### Calculated band gap, mean nearest-neighbour distance and density of crystals of space group R3m

Calculations with PBE+D3, run in GPAW, provide the band gap, mean nearest-neighbour distance and density of the 12 crystals of space group R3m below. The formula of each crystal fixes its mean atomic mass, so this column is not a calculated result. PBE+D3 usually gives band gaps smaller than the measured values.

| crystal | band gap (eV) | mean atomic mass (u) | mean nearest-neighbour distance (Å) | density (g/cm³) |
|---|---|---|---|---|
| CdSiN2 | 0.00 | 42.1 | 1.84 | 5.71 |
| KBrO3 | 3.56 | 33.4 | 1.95 | 3.15 |
| Zn2TeS | 0.36 | 72.6 | 2.41 | 5.08 |
| GaInP2 | 0.63 | 61.6 | 2.43 | 4.39 |
| GaSe | 0.72 | 74.3 | 2.47 | 4.90 |
| GaAlAs2 | 0.80 | 61.6 | 2.47 | 4.39 |
| GaInSbP | 0.00 | 84.3 | 2.50 | 5.08 |
| AlInAs2 | 0.50 | 72.9 | 2.51 | 4.69 |
| InSe | 0.26 | 96.9 | 2.66 | 5.42 |
| InTe | 0.16 | 121.2 | 2.82 | 5.60 |
| CsGeBr3 | 1.00 | 89.1 | 2.87 | 4.13 |
| CsGeI3 | 0.84 | 117.2 | 3.09 | 4.48 |

The table shows a tendency for the density to be lower when the band gap is larger. Against the trend, the density of InSe is higher than that of GaInSbP, 5.42 g/cm³ against 5.08 g/cm³, although its band gap is larger, 0.26 eV against 0.00 eV.